Calculations with r2SCAN in VASP 6.6.1 gave the densities of states near the Fermi level of 19 crystals that contain sulfur, which are listed here. The crystal structures had been relaxed beforehand with PBE+D3(BJ). Unlike the other columns, the mean atomic mass follows directly from the formula.

| crystal | structure | DOS within 0.2 eV of the Fermi level (states/eV per atom) | mean atomic mass (u) |
|---|---|---|---|
| TaSeS | P-6m2 | 0.751 | 97 |
| LiMo3S6 | P-3m1 | 0.531 | 49 |
| Re2Se3S | P3m1 | 0.717 | 107 |
| TiTaSe2S2 | P-6m2 | 0.423 | 75 |
| Fe4Te3S | Amm2 | 0.592 | 80 |
| HfReSe2S2 | P3m1 | 0.489 | 98 |
| TiSnSe2S2 | C2/m | 0.218 | 65 |
| FeSbS4 | P-6m2 | 0.400 | 51 |
| HfTeS | P-3m1 | 0.247 | 113 |
| MnS | P4/nmm | 0.515 | 43 |
| Re2SeS3 | R3m | 0.789 | 91 |
| ZrReTeS3 | P3m1 | 0.798 | 84 |
| In4Te4SeS | C2/m | 0.247 | 108 |
| VS2 | CdI2 type | 0.672 | 38 |
| SnSeS | P6_3mc | 0.337 | 77 |
| Ti2SeS3 | P3m1 | 0.160 | 45 |
| TaWSe3S | P3m1 | 0.412 | 106 |
| Hf2TaSeS5 | Cm | 0.281 | 86 |
| TaNbSe2S2 | P3m1 | 0.798 | 83 |

Re2Se3S and TaWSe3S have nearly the same mean atomic mass (107 u and 106 u), but their density of states near the Fermi level differs clearly: 0.717 states/eV per atom against 0.412 states/eV per atom. In these data, the mean atomic mass gives no clear indication of the density of states near the Fermi level. For the 3 crystals that contain titanium, the mean density of states near the Fermi level is 0.267 states/eV per atom. For the remaining crystals it is 0.536 states/eV per atom.